What follows is a table of 10 arsenic-doped crystals together with their change in volume per atom, maximum atomic spin moment, maximum gap near the Fermi level and substitution energy. The values are not measured but calculated, using PBE as implemented in VASP.

```
crystal    crystal structure                                                                 defect  change in volume (%)  max. spin moment of an atom (μB)  max. gap near the Fermi level (eV)  substitution energy (eV)
Li2TaNbO6                 R3                                             As-doped, cell of 40 atoms                   7.8                              0.28                               1.328                     6.333
LaClO                 P4/nmm                                             As-doped, cell of 24 atoms                   7.2                              0.32                               1.959                     8.628
HfSiC2                  P3m1                                             As-doped, cell of 32 atoms                   3.9                              0.13                               0.486                     2.920
Y2O3                   P-3m1     As-doped, +1% biaxial strain in the (0001) plane, cell of 30 atoms                   3.6                              0.33                               2.333                     6.535
Si2N2O                Cmc2_1                                             As-doped, cell of 30 atoms                   2.7                              0.37                               2.829                     6.742
BaSeS                     Cc                                             As-doped, cell of 24 atoms                   1.9                              0.24                               0.289                     1.340
CaS              zinc blende                                             As-doped, cell of 32 atoms                   1.3                              0.33                               2.383                     3.498
Al4Te2SeS                 Pm                                             As-doped, cell of 32 atoms                   1.2                              0.25                               1.114                     1.848
MgTe                  Cmc2_1  As-doped, +1.5% biaxial strain in the (10-10) plane, cell of 32 atoms                  -1.5                              0.25                               1.883                     2.051
Li3SbTe4               P-43m                                             As-doped, cell of 32 atoms                  -1.7                              0.30                               0.362                     1.671
```

Comparing the maximum gap near the Fermi level with the maximum atomic spin moment, one finds that the two mostly rise together, a larger maximum gap near the Fermi level going with a larger maximum atomic spin moment in most of the table. The tendency does not hold everywhere. Compared with As-doped Li3SbTe4, As-doped MgTe has the larger maximum gap near the Fermi level (1.883 eV against 0.362 eV) but a maximum atomic spin moment that is smaller, 0.25 μB against 0.30 μB. Averaged over the 4 crystals that contain oxygen, the maximum atomic spin moment comes to 0.33 μB, compared with 0.25 μB for the remainder. The defect energies assume neutral defects and atoms exchanged with the pure elements.